**Ionisation energy and electron affinity across sheets that contain sulfur**

We now look at 13 sheets that contain sulfur. Their ionisation energy and electron affinity, as given below, come from optB88-vdW calculations carried out in SIESTA 5.4.2. Before these calculations, the structures were relaxed with a different method, PBE+D3(BJ).

| crystal | form | ionisation energy (eV) | electron affinity (eV) |
|---|---|---|---|
| GaS | 3 layers | 5.91 | 3.958 |
| WMo2S6 | single layer | 6.13 | 4.415 |
| SnP2S6 | 2 layers | 6.16 | 4.998 |
| WSeS | single layer | 5.75 | 4.017 |
| HfS3 | 2 layers | 5.97 | 4.935 |
| Pt2Se3S | single layer | 4.96 | 4.717 |
| Zr3HfS8 | single layer | 6.44 | 5.386 |
| ZrSnS4 | 2 layers | 6.59 | 6.483 |
| Ga2SeS | 2 layers | 5.76 | 3.944 |
| In2SeS | single layer | 6.32 | 4.574 |
| SnS2 | 4 layers | 6.71 | 5.395 |
| W2SeS3 | 2 layers | 5.74 | 4.351 |
| MoSeS | single layer | 5.80 | 4.191 |

For the electron affinity, the two extremes are ZrSnS4, at 6.483 eV, and Ga2SeS, at 3.944 eV. There is a general tendency for the electron affinity to be larger in crystals whose ionisation energy is higher. An exception appears with GaS and Pt2Se3S. The electron affinity of GaS is smaller (3.958 eV, against 4.717 eV for Pt2Se3S), even though GaS has the higher ionisation energy (5.91 eV, against 4.96 eV). For the 3 crystals that contain tin, the mean electron affinity comes to 5.625 eV. The remaining crystals average 4.449 eV.